Minimum optical phonon frequency and formation energy calculated for crystals that contain cobalt

Calculated values of the minimum optical phonon frequency and formation energy for 17 crystals that contain cobalt are summarized below. The calculations used SevenNet-l3i5 as implemented in SevenNet.

```json
[
  {"crystal": "Sr2Cd5Co5", "structure": "P-6m2", "min. optical phonon at Γ (cm⁻¹)": 35.8, "formation energy (eV/atom)": 0.07},
  {"crystal": "CoNi6Pt", "structure": "R-3m", "min. optical phonon at Γ (cm⁻¹)": 63.4, "formation energy (eV/atom)": 0.05},
  {"crystal": "MnCoNi2", "structure": "F-43m", "min. optical phonon at Γ (cm⁻¹)": 161.1, "formation energy (eV/atom)": 0.03},
  {"crystal": "MnCo9Pt2", "structure": "P-3m1", "min. optical phonon at Γ (cm⁻¹)": 43.0, "formation energy (eV/atom)": -0.01},
  {"crystal": "Fe2CoNi", "structure": "P2/m", "min. optical phonon at Γ (cm⁻¹)": 106.7, "formation energy (eV/atom)": -0.07},
  {"crystal": "CoNi3PdPt3", "structure": "P-4m2", "min. optical phonon at Γ (cm⁻¹)": 90.5, "formation energy (eV/atom)": -0.09},
  {"crystal": "AlCoAgPt", "structure": "P4mm", "min. optical phonon at Γ (cm⁻¹)": 75.3, "formation energy (eV/atom)": -0.15},
  {"crystal": "AlCo6Mo", "structure": "P-6m2", "min. optical phonon at Γ (cm⁻¹)": 65.2, "formation energy (eV/atom)": -0.17},
  {"crystal": "TiAlCo8Mo2", "structure": "P3m1", "min. optical phonon at Γ (cm⁻¹)": 26.3, "formation energy (eV/atom)": -0.20},
  {"crystal": "AlInFe2Co4", "structure": "P4/nmm", "min. optical phonon at Γ (cm⁻¹)": 75.3, "formation energy (eV/atom)": -0.20},
  {"crystal": "TaVCo6", "structure": "P-6m2", "min. optical phonon at Γ (cm⁻¹)": 86.5, "formation energy (eV/atom)": -0.22},
  {"crystal": "CoPdGe", "structure": "P-62m", "min. optical phonon at Γ (cm⁻¹)": 70.0, "formation energy (eV/atom)": -0.33},
  {"crystal": "Co2Ni2SiGe3", "structure": "Pm", "min. optical phonon at Γ (cm⁻¹)": 112.3, "formation energy (eV/atom)": -0.33},
  {"crystal": "Mg3CdCo2Te6", "structure": "Pm", "min. optical phonon at Γ (cm⁻¹)": 22.2, "formation energy (eV/atom)": -0.36},
  {"crystal": "FeCoB2", "structure": "Amm2", "min. optical phonon at Γ (cm⁻¹)": 204.9, "formation energy (eV/atom)": -0.40},
  {"crystal": "Co3PtSi8", "structure": "Cmmm", "min. optical phonon at Γ (cm⁻¹)": 60.8, "formation energy (eV/atom)": -0.49},
  {"crystal": "Al8Co3Ir5", "structure": "Pmmm", "min. optical phonon at Γ (cm⁻¹)": 68.3, "formation energy (eV/atom)": -0.85}
]
```

Among these crystals, FeCoB2 has the highest minimum optical phonon frequency, 204.9 cm⁻¹, and Mg3CdCo2Te6 the lowest, 22.2 cm⁻¹. No systematic connection between the formation energy and the minimum optical phonon frequency is apparent in these results.